The table lists the elastic constant C33, Debye temperature and elastic constant C11 of 7 crystals of four elements, calculated with PBEsol in VASP. Mean atomic masses are derived from the formulae and do not result from the calculations.

```
crystal	mean atomic mass (u)	C33 (GPa)	elastic Debye temperature (K)	C11 (GPa)
ZnAlSbS (R3m)	61.5	116.49	293.6	93.63
Ga2CuSbS2 (I-4m2)	64.8	91.46	293.7	117.49
In7Sb2As4P (R3m)	98.4	96.17	221.1	86.38
Sc2AlBN4 (P4/mmm)	23.0	372.09	950.3	427.56
MgHgPb2As4 (I-4)	117.4	63.28	175.5	61.08
CsSnI2Br (P4/mmm)	117.1	48.56	132.1	46.31
Zn6TeSe3S2 (P3m1)	68.4	123.64	283.1	107.18
```

The highest Debye temperature is found for Sc2AlBN4, the lowest Debye temperature for CsSnI2Br. A higher Debye temperature is mostly accompanied by a higher elastic constant C11. Compared with Zn6TeSe3S2, ZnAlSbS has a higher Debye temperature (293.6 K against 283.1 K), while its elastic constant C11 is lower (93.63 GPa against 107.18 GPa).